Calculated formation energy, density and mean nearest-neighbour distance for crystals that contain molybdenum

Below are formation energy, density and mean nearest-neighbour distance for 10 crystals that contain molybdenum. The values come from PBE+D3(BJ) calculations run in GPAW. The formula alone gives the mean atomic mass. It is not an output of the calculations.

| crystal | structure | formation energy (eV/atom) | density (g/cm³) | mean atomic mass (u) | mean nearest-neighbour distance (Å) |
|---|---|---|---|---|---|
| ReW2MoTe8 | Pm | -0.107 | 9.5 | 139 | 2.7121 |
| W3MoTe2Se6 | Pmm2 | -0.460 | 9.1 | 115 | 2.5627 |
| TaMoSe4 | P-6m2 | -0.736 | 8.0 | 99 | 2.5604 |
| Li2Mo6P3Cl3 | Pm | -0.382 | 5.2 | 56 | 2.5005 |
| MoSnS4 | P-6m2 | -0.537 | 4.9 | 57 | 2.4997 |
| W2Mo2TeSe4S3 | Pm | -0.696 | 7.9 | 92 | 2.4692 |
| WMoSe3S | Cm | -0.716 | 8.0 | 91 | 2.4675 |
| ReMoSe2S2 | P3m1 | -0.551 | 7.7 | 84 | 2.4371 |
| Nb2WMoS8 | P3m1 | -1.073 | 5.6 | 60 | 2.4330 |
| MoPF | P-6m2 | -0.587 | 5.6 | 49 | 2.3792 |

- 2.7121 Å for ReW2MoTe8 is the largest mean nearest-neighbour distance listed. The smallest is 2.3792 Å, for MoPF.
- Sorting by mean nearest-neighbour distance brings out a trend. A larger mean nearest-neighbour distance generally means a higher mean atomic mass.
- Li2Mo6P3Cl3 and WMoSe3S go against this. Li2Mo6P3Cl3 has the larger mean nearest-neighbour distance (2.5005 Å against 2.4675 Å), yet its mean atomic mass is lower: 56 u against 91 u.